### Table of mean nearest-neighbour distance, band gap and density for crystals that contain gallium

We calculated the mean nearest-neighbour distance, band gap and density of 18 crystals that contain gallium with WC, using GPAW, and list them in the following table. Unlike the calculated columns, the mean atomic mass comes from the formula.

| crystal | mean nearest-neighbour distance (Å) | mean atomic mass (u) | band gap (eV) | density (g/cm³) |
|---|---|---|---|---|
| MgZnAl2Ga2O8 (Imm2) | 1.9436 | 29.36 | 3.4 | 4.840 |
| Ga4As3P (P-43m) | 2.4199 | 66.83 | 0.6 | 4.960 |
| GaBSbN (P3m1) | 1.8549 | 54.08 | 0.0 | 5.972 |
| Ga2HgS4 (I-4) | 2.3399 | 66.90 | 1.6 | 4.941 |
| LuGa5Co (P4/mmm) | 2.5715 | 83.22 | 0.0 | 8.477 |
| Al2GaAs3 (P3m1) | 2.4597 | 58.08 | 1.0 | 4.199 |
| GaIn3SbAs3 (Pm) | 2.5836 | 95.09 | 0.0 | 5.597 |
| AlGa2SbN2 (P3m1) | 2.0833 | 52.70 | 0.0 | 5.455 |
| Ga5InN6 (P2/m) | 2.1240 | 45.62 | 0.0 | 7.522 |
| GaPt2Re (Heusler) | 2.6992 | 161.52 | 0.0 | 17.717 |
| ScGaO3 (P6_3/mmc) | 1.9843 | 32.54 | 2.6 | 4.827 |
| GaN (rock salt) | 2.1235 | 41.87 | 0.4 | 7.260 |
| AlGaO3 (R32) | 1.9145 | 28.94 | 3.8 | 5.162 |
| Ga3P2N (P3m1) | 2.1765 | 47.52 | 0.0 | 4.498 |
| Li2Ga2Se3S (C2) | 2.3782 | 52.79 | 2.2 | 3.904 |
| YGa2N3 (Immm) | 2.1414 | 45.06 | 0.9 | 6.650 |
| LaYGa2O6 (R32) | 2.0469 | 46.33 | 3.6 | 6.666 |
| ScAlGaInO6 (R3) | 1.9607 | 35.25 | 3.1 | 5.570 |

The largest mean nearest-neighbour distance in the table belongs to GaPt2Re (2.6992 Å), the smallest mean nearest-neighbour distance to GaBSbN (1.8549 Å). Across the table, a higher mean atomic mass and a larger mean nearest-neighbour distance generally occur together. Compared with GaN, GaBSbN has a higher mean atomic mass (54.08 u versus 41.87 u) and yet a smaller mean nearest-neighbour distance (1.8549 Å versus 2.1235 Å).

Measured band gaps are usually larger than those obtained with WC.